This section reports the minimum optical phonon frequency and mean nearest-neighbour distance of 9 crystals of three elements. The values were computed at the EAM level using LAMMPS 22 Jul 2025.

```
crystal    structure  min. optical phonon at Γ (cm⁻¹)  mean nearest-neighbour distance (Å)
Co10NiCu        P3m1                               35                                2.501
FeCoPd2       P4/mmm                              136                                2.645
FeCo4Ni         P3m1                               63                                2.505
TaWMo2          Cmm2                               83                                2.738
CoNiPd2         Pmm2                              107                                2.571
Co2Ni3Cu3       P4mm                               73                                2.498
Ti2Al2Cu         R3m                               63                                2.775
Fe3CoNi2        P3m1                              125                                2.448
Ta2CoMo      Heusler                              122                                2.739
```

The minimum optical phonon frequency does not follow the mean nearest-neighbour distance in any evident way. The minimum optical phonon frequency ranges from 35 cm⁻¹ for Co10NiCu to 136 cm⁻¹ for FeCoPd2.